### Mean nearest-neighbour distance and density in crystals that contain aluminium

Here we compare 15 crystals that contain aluminium. We calculate their mean nearest-neighbour distance and density with PBEsol, using VASP 6.6.1. Unlike the other columns, the mean atomic mass is not a calculated result but follows from the formula.

| crystal | mean atomic mass (u) | mean nearest-neighbour distance (Å) | density (g/cm³) |
|---|---|---|---|
| ScAl2InN4 (Cm) | 34 | 1.944 | 4.450 |
| AlIn2N3 (Cc) | 50 | 1.981 | 6.082 |
| Y2AlN3 (P6_3mc) | 41 | 2.064 | 4.462 |
| LiAlC (half-Heusler) | 15 | 2.118 | 2.607 |
| AlIn2PN2 (I-4m2) | 53 | 2.129 | 5.413 |
| Al3Ga2AsP4 (Imm2) | 42 | 2.375 | 3.348 |
| Al2Ga4SbP5 (Pm) | 51 | 2.376 | 3.918 |
| AlGaInP3 (Pmm2) | 51 | 2.399 | 3.851 |
| KAl9Co2 (P6/mmm) | 33 | 2.505 | 3.179 |
| Al4NiIr2Ru (Pmmm) | 82 | 2.549 | 10.461 |
| NdAl3NiPd (P6_3/mmc) | 65 | 2.648 | 6.398 |
| ZrAl2 (P6/mmm) | 48 | 2.691 | 4.537 |
| AlIn2Sb3 (P3m1) | 104 | 2.742 | 5.250 |
| ZrZn2Al (P4/mmm) | 62 | 2.831 | 6.371 |
| Cs2LiAlI6 (P4/mmm) | 106 | 2.994 | 4.608 |

On the whole, the crystals with the higher density also have the higher mean atomic mass. The tendency fails for ZrZn2Al against Cs2LiAlI6: the density of ZrZn2Al is higher (6.371 g/cm³ versus 4.608 g/cm³), and still its mean atomic mass is lower (62 u versus 106 u). We see that Cs2LiAlI6 is less dense than ZrZn2Al despite its heavier atoms. Each atom of Cs2LiAlI6 takes up 38.243 Å³, while each atom of ZrZn2Al takes up 16.223 Å³. Because density is mass per atom divided by volume per atom, the larger volume decides the outcome.